The table lists the formation energy, band gap and mean nearest-neighbour distance of 17 crystals that contain bromine. All values were calculated with PBEsol in the unnamed plane-wave code.

```
crystal        structure  formation energy (eV/atom)  band gap (eV)  mean nearest-neighbour distance (Å)
Cs2AuSbBr6        P4/mmm                     -1.0974           0.00                                2.945
SrHgBr3              R3c                     -1.4070           0.00                                2.992
RbNaCuBr4          I-4m2                     -1.0436           0.00                                2.616
Cs2AgPBr6         P4/mmm                     -1.0634           0.00                                2.814
Zn6As3BrCl2         P31m                     -0.3550           0.00                                2.413
Cs2WBr3Cl3           R3m                     -1.3302           0.00                                2.704
Cs2OsBr6           Fm-3m                     -1.0965           0.00                                2.760
Cs2InAgBr3Cl3       Fmm2                     -1.3679           0.31                                2.832
Sn2P2IBr              Cm                     -0.1364           0.35                                2.663
Cs2Pb2Br3Cl3        Pmm2                     -1.4779           1.69                                3.026
Cs4ZrHfI8Br4        C2/m                     -1.5896           1.72                                3.014
CsAg2BrCl2        P2_1/m                     -0.9675           1.93                                2.723
CsPbBr3             Pnma                     -1.4292           2.75                                3.087
Cs4Sn4BrCl11          Pm                     -1.4877           2.94                                2.831
Na4Li2CdBr8       I4/mmm                     -1.5216           3.32                                2.835
Cs5RbBr6           P-3m1                     -1.8960           4.30                                3.558
Cs4BrCl3           Im-3m                     -1.9795           4.95                                3.565
```

Of all crystals in the table, Sn2P2IBr has the highest formation energy, at -0.1364 eV/atom. The lowest formation energy belongs to Cs4BrCl3, at -1.9795 eV/atom. Crystals with a larger mean nearest-neighbour distance mostly have a lower formation energy. This is a tendency, not a strict rule.

An exception appears with Cs2AuSbBr6 and Cs4Sn4BrCl11. Of the two, Cs2AuSbBr6 has the larger mean nearest-neighbour distance: 2.945 Å versus 2.831 Å. Its formation energy, however, is higher: -1.0974 eV/atom versus -1.4877 eV/atom. We see the same break with Cs2AgPBr6 and Cs2WBr3Cl3. For Cs2AgPBr6, the mean nearest-neighbour distance is 2.814 Å. For Cs2WBr3Cl3, it is 2.704 Å. So Cs2AgPBr6 has the larger mean nearest-neighbour distance of the two. Still, its formation energy is higher: -1.0634 eV/atom for Cs2AgPBr6 and -1.3302 eV/atom for Cs2WBr3Cl3.

Calculations of this kind do not show whether all of these crystals can be made. Some of them exist only on paper.